Exercise on selenium vacancies: maximum gap near the Fermi level and defect formation energy

The table below lists the maximum gap near the Fermi level and defect formation energy of 7 selenium vacancies, all calculated with r2SCAN+D3(BJ) in GPAW 26.7.0.

```
crystal       crystal structure                                       defect  max. gap near the Fermi level (eV)  defect formation energy (eV)
Ga4Se3S                    P3m1   Se vacancy (site 1 of 3), cell of 31 atoms                                 0.5                          3.21
HfSe2                 CdI2 type                 Se vacancy, cell of 26 atoms                                 1.2                          1.70
HfSnSe4                   P-3m1  Se vacancy (next to 3 Sn), cell of 23 atoms                                 0.4                          1.69
SiSe2                      Ibam                 Se vacancy, cell of 35 atoms                                 2.0                          1.58
In2TeSe                    P3m1   Se vacancy (site 2 of 2), cell of 31 atoms                                 0.3                          3.07
Bi2Sb2Te3Se3                R3m   Se vacancy (site 2 of 3), cell of 29 atoms                                 0.4                          2.18
Sb4Te3Se3                   P-1   Se vacancy (3-fold site), cell of 29 atoms                                 0.3                          1.59
```

Knowing the maximum gap near the Fermi level of a crystal here tells us little about its defect formation energy. We treat the defects as neutral, and the defect energies are given for exchange of atoms with the pure elements.